**Band gap and c/a ratio for a set of crystals of two elements**

The table covers 12 crystals of two elements. Their band gap and c/a ratio were not measured but calculated, using PBE+D3(BJ) as implemented in the unnamed plane-wave code.

| crystal | structure | band gap (eV) | c/a |
|---|---|---|---|
| GeS2 | 2H-MoS2 type | 0.00 | 3.099 |
| ZrSe2 | CdI2 type | 0.00 | 1.615 |
| Ta2N | P-3m1 | 0.00 | 1.578 |
| Sb2Te3 | tetradymite | 0.09 | 6.975 |
| Bi2Te3 | tetradymite | 0.26 | 6.904 |
| MoTe2 | 2H-MoS2 type | 0.61 | 3.917 |
| MoS2 | 3R-MoS2 type | 0.77 | 5.706 |
| WS2 | 2H-MoS2 type | 0.88 | 3.848 |
| WS2 | R3m | 0.91 | 5.740 |
| CdI2 | P-3m1 | 2.22 | 4.833 |
| ScCl3 | R-3 | 3.67 | 2.790 |
| BN | P6_3/mmc | 4.24 | 2.640 |

- At the two ends of the range of c/a ratio stood Sb2Te3 with 6.975 and Ta2N with 1.578.
- Across these crystals, the c/a ratio and the band gap varied without any clear relation to each other.
- Of the crystals in the table, 3 contain tellurium. Their mean c/a ratio was 5.932, against 3.539 for the others.